### Crystals of space group P-6m2: calculated formation energy and mean nearest-neighbour distance

In this example we consider 11 crystals of space group P-6m2. For each of them the formation energy and mean nearest-neighbour distance were calculated at the r2SCAN level using the unnamed plane-wave code, and the results are collected in the following table.

```
crystal    formation energy (eV/atom)  mean nearest-neighbour distance (Å)
ScAlGa2O6                       -2.62                                 1.95
ZnMoN2                          -0.07                                 2.10
Ti3MoN4                         -1.40                                 2.14
Hf3MoN4                         -1.37                                 2.23
Zr3MoN4                         -1.41                                 2.23
InCu2Sb                         -0.04                                 2.60
Ca3ZrAs2C                       -0.69                                 2.63
ScZn2Te3H                       -0.54                                 2.67
Ir9Mo                            0.01                                 2.70
K2ZnPbAs2                       -0.30                                 2.99
La7Sc                            0.04                                 3.65
```

The formation energy ranges from -2.62 eV/atom for ScAlGa2O6 to 0.04 eV/atom for La7Sc. The table suggests a connection between mean nearest-neighbour distance and formation energy. Crystals with a larger mean nearest-neighbour distance usually show a higher formation energy as well. The trend does not hold for Ca3ZrAs2C and ZnMoN2. Although the mean nearest-neighbour distance of Ca3ZrAs2C is larger (2.63 Å compared with 2.10 Å), its formation energy of -0.69 eV/atom is lower than the -0.07 eV/atom of ZnMoN2. The crystals ZnMoN2 and Ti3MoN4 agree closely in mean nearest-neighbour distance (2.10 Å against 2.14 Å) but differ markedly in formation energy (-0.07 eV/atom against -1.40 eV/atom).